For 12 crystals that contain barium, we calculated the Poisson's ratio, transverse speed of sound and volume per atom with MACE-MPA-0 in MACE, and the results are collected in the table below.

```
crystal        structure  Poisson's ratio  transverse speed of sound (km/s)  volume per atom (Å³)
Ba2RuPbO6         P4/mmm           0.2604                               2.8                  15.2
Ba4ZrHfTi2O12     I4/mmm           0.2484                               3.9                  14.2
Ba6SiGeO10         I-42m           0.2993                               2.5                  17.9
BaCo2AsPO8            R3           0.2658                               2.8                  13.4
Ba4SiGe3O12           P1           0.2814                               2.3                  17.5
BaMg2P2            P-3m1           0.2294                               3.4                  25.0
Ba2LiReO6          Fm-3m           0.2979                               2.3                  14.0
BaSrTa2O6           Amm2           0.3066                               2.6                  13.9
Ba3SrI4O2             Cm           0.3321                               1.3                  36.2
BaSr2Ca15           C2/m           0.3047                               2.0                  44.8
BaSr2Ti2SnO9        P3m1           0.2501                               4.1                  13.0
BaTeO4            I4_1/a           0.3133                               2.2                  18.0
```

There is a clear tendency for the Poisson's ratio to be lower in crystals whose transverse speed of sound is higher. For BaSrTa2O6 and Ba4SiGe3O12, the trend does not hold: the transverse speed of sound is 2.6 km/s for BaSrTa2O6 and 2.3 km/s for Ba4SiGe3O12, whereas the Poisson's ratio is 0.3066 and 0.2814, respectively, so the Poisson's ratio of BaSrTa2O6 is higher. In BaSr2Ti2SnO9 and BaMg2P2 we find one more exception: BaSr2Ti2SnO9 has the higher transverse speed of sound (4.1 km/s vs. 3.4 km/s), while its Poisson's ratio is higher (0.2501 vs. 0.2294). Of all entries, BaSr2Ti2SnO9 has the highest transverse speed of sound (4.1 km/s) and Ba3SrI4O2 the lowest (1.3 km/s).